Here we report the effective hole mass, band gap, electronic permittivity and effective electron mass for 6 crystals of three elements, all calculated with PBEsol using VASP 6.6.1. The calculations start from structures already relaxed with PBE.

| crystal | hole mass (mₑ) | band gap (eV) | electronic relative permittivity | electron mass (mₑ) |
|---|---|---|---|---|
| BaSr3F8 (Pm-3m) | 2.9 | 6.347 | 2.3 | 0.51 |
| Al2CS (R3m) | 0.5 | 0.818 | 7.2 | 0.32 |
| Al4AsP3 (Amm2) | 0.3 | 1.235 | 8.7 | 0.30 |
| Sr3CdF8 (Pm-3m) | 3.8 | 4.610 | 2.4 | 0.58 |
| ScInN2 (R-3m) | 0.4 | 1.800 | 9.4 | 0.69 |
| SiSnC2 (P6_3mc) | 0.5 | 1.029 | 8.5 | 0.31 |

In most cases, a crystal whose effective hole mass is larger has a lower electronic permittivity. Sr3CdF8 and BaSr3F8 run against this tendency: Sr3CdF8 has the larger effective hole mass (3.8 mₑ against 2.9 mₑ), yet its electronic permittivity is higher (2.4 against 2.3). At 9.4, the electronic permittivity of ScInN2 is the highest in the table. BaSr3F8 sits at the other end with 2.3.

Band gaps calculated with PBEsol usually come out smaller than measured ones.